## Mean nearest-neighbour distance, maximum atomic spin moment and work function in a set of single layers

We list 11 single layers in the table below. Each row shows the mean nearest-neighbour distance, maximum atomic spin moment and work function of one crystal. These values were computed with LDA in CP2K.

```
crystal  mean nearest-neighbour distance (Å)  max. spin moment of an atom (μB)  work function (eV)
CrSe2                                 2.4379                              2.60               5.414
Cr3S4                                 2.3268                              3.31               5.244
VSbS4                                 2.3743                              0.00               5.723
MnPS3                                 2.1247                              4.28               5.073
VSbSe4                                2.5038                              0.00               5.336
Cr3Te4                                2.6928                              4.01               5.127
VTe2                                  2.6728                              1.15               5.288
VSbTe4                                2.7174                              1.31               5.219
CrTe2                                 2.6527                              2.95               5.314
Cr3Se4                                2.4790                              3.84               5.143
CoO2                                  1.8393                              0.76               7.928
```

As a rule, a larger maximum atomic spin moment goes with a smaller work function in this table. CrSe2 and VTe2 go against this tendency. The maximum atomic spin moment of CrSe2 is larger, at 2.60 μB against 1.15 μB. Yet its work function is larger, at 5.414 eV against 5.288 eV.

Likewise, CrTe2 has a larger maximum atomic spin moment than VSbTe4, with 2.95 μB against 1.31 μB. Despite this, the work function of CrTe2 is larger than that of VSbTe4, with 5.314 eV against 5.219 eV. Among these crystals, the work function is largest for CoO2 (7.928 eV). It is smallest for MnPS3 (5.073 eV).